## Calculated distance to the site's neighbours and change in volume per atom for point defects in crystals that contain silicon

For each of 7 point defects in crystals that contain silicon, the table gives the distance to the site's neighbours and change in volume per atom as calculated with PBEsol in the unnamed code.

```json
[
  {"crystal": "ZrTiSiGe", "crystal structure": "Pm", "defect": "12.5% Al", "mean distance to neighbours (Å)": 2.715, "change in volume (%)": 0.7},
  {"crystal": "Si3Ge2C", "crystal structure": "Cm", "defect": "16.7% B", "mean distance to neighbours (Å)": 2.070, "change in volume (%)": 0.7},
  {"crystal": "PtSi", "crystal structure": "Pnma", "defect": "6.25% Pb", "mean distance to neighbours (Å)": 2.796, "change in volume (%)": 2.8},
  {"crystal": "BaSi2", "crystal structure": "Pnma", "defect": "F-doped, cell of 24 atoms", "mean distance to neighbours (Å)": 2.538, "change in volume (%)": -0.3},
  {"crystal": "Hf5Si3", "crystal structure": "P6_3/mcm", "defect": "Ge-doped, cell of 48 atoms", "mean distance to neighbours (Å)": 2.884, "change in volume (%)": 0.2},
  {"crystal": "SiGe", "crystal structure": "Cm", "defect": "16.7% Bi", "mean distance to neighbours (Å)": 2.678, "change in volume (%)": 6.6},
  {"crystal": "IrRuSi2", "crystal structure": "P4/mmm", "defect": "In-doped, cell of 32 atoms", "mean distance to neighbours (Å)": 2.836, "change in volume (%)": 2.4}
]
```

Of all the entries, Ge-doped Hf5Si3 has the largest distance to the site's neighbours, at 2.884 Å. The smallest distance to the site's neighbours, 2.070 Å, is found for Si3Ge2C with 16.7% B. Sorting by change in volume per atom does not bring the distance to the site's neighbours into any clear order. Splitting the table, the 3 crystals that contain germanium give a mean distance to the site's neighbours of 2.488 Å, and the rest give 2.763 Å.